## Crystals of space group R-3m: band gaps from calculation

For 6 crystals of space group R-3m, the band gaps were computed with r2SCAN+SOC in the unnamed plane-wave code, and the results appear in the table. The calculations started from structures that had already been relaxed with LDA. The mean atomic mass in the table was not a result of the calculations. It followed directly from the chemical formula.

| crystal | mean atomic mass (u) | band gap (eV) |
|---|---|---|
| Li2BrCl | 32 | 6.0 |
| Y2ScInN4 | 49 | 1.2 |
| Cu2BrCl | 61 | 0.7 |
| Ag2BrCl | 83 | 1.3 |
| Au2BrCl | 127 | 0.0 |
| CdPbTe2 | 144 | 0.0 |

Down the group, the band gap followed no single direction, as the series Cu2BrCl 0.7 eV, Ag2BrCl 1.3 eV, Au2BrCl 0.0 eV shows. The band gap and the mean atomic mass tended to move in opposite directions in this table. A counterexample came from Ag2BrCl and Y2ScInN4: with 1.3 eV the band gap of Ag2BrCl was larger than the 1.2 eV of Y2ScInN4, but its mean atomic mass of 83 u was higher than 49 u.